The table below lists the work function and surface energy of 9 films with (001) faces. All values were calculated with r2SCAN in GPAW.

```
crystal       crystal structure    film  work function (eV)  surface energy (J/m²)
CaBi2(001)                 Cmcm  11.3 Å               3.924                    0.6
YS(001)               rock salt  10.9 Å               2.353                    0.7
BeAu(001)                 P2_13   9.3 Å               4.735                    1.1
CuP2(001)                P2_1/c  10.3 Å               5.347                    1.3
IrSi(001)                 P2_13   7.1 Å               4.726                    1.4
In3Ru(001)             P4_2/mnm  10.8 Å               4.368                    1.4
Zr(001)                     fcc  11.2 Å               3.843                    1.5
ZrTa2C3(001)             I4/mmm  20.3 Å               3.620                    1.8
Ru2SiGe(001)               P2_1  14.3 Å               4.578                    2.3
```

In this table, there is no clear relation between the surface energy and the work function. The highest surface energy is found for Ru2SiGe(001) and the lowest for CaBi2(001), with values of 2.3 J/m² and 0.6 J/m².